Computed with r2SCAN (VASP 6.6.1): lattice parameter a and density for 18 crystals with the fluorite structure.

| crystal | a (Å) | density (g/cm³) |
|---|---|---|
| SmH2 | 5.5418 | 5.947 |
| MgH2 | 4.7130 | 1.670 |
| CaSi2 | 6.6231 | 2.200 |
| PbH2 | 5.6108 | 7.867 |
| BaH2 | 6.3267 | 3.655 |
| TiCl2 | 6.2688 | 3.202 |
| CaO2 | 5.4896 | 2.894 |
| HfH2 | 4.6919 | 11.608 |
| MnAl2 | 5.9548 | 3.426 |
| SrI2 | 8.0439 | 4.357 |
| AuSn2 | 6.7181 | 9.516 |
| CaH2 | 5.4209 | 1.755 |
| SiO2 | 4.5313 | 4.289 |
| IrSi2 | 5.6794 | 9.006 |
| ZrS2 | 6.2550 | 4.216 |
| ZrSe2 | 6.5842 | 5.798 |
| NbAl2 | 6.2257 | 4.043 |
| TiBr2 | 6.6904 | 4.606 |

At 8.0439 Å, the lattice parameter a of SrI2 is the largest here. The lattice parameter a of SiO2, 4.5313 Å, is the smallest. There is no clear relation between the density and the lattice parameter a in this table. Similar density does not mean similar lattice parameter a: SrI2 and SiO2 have 4.357 g/cm³ and 4.289 g/cm³, but 8.0439 Å and 4.5313 Å.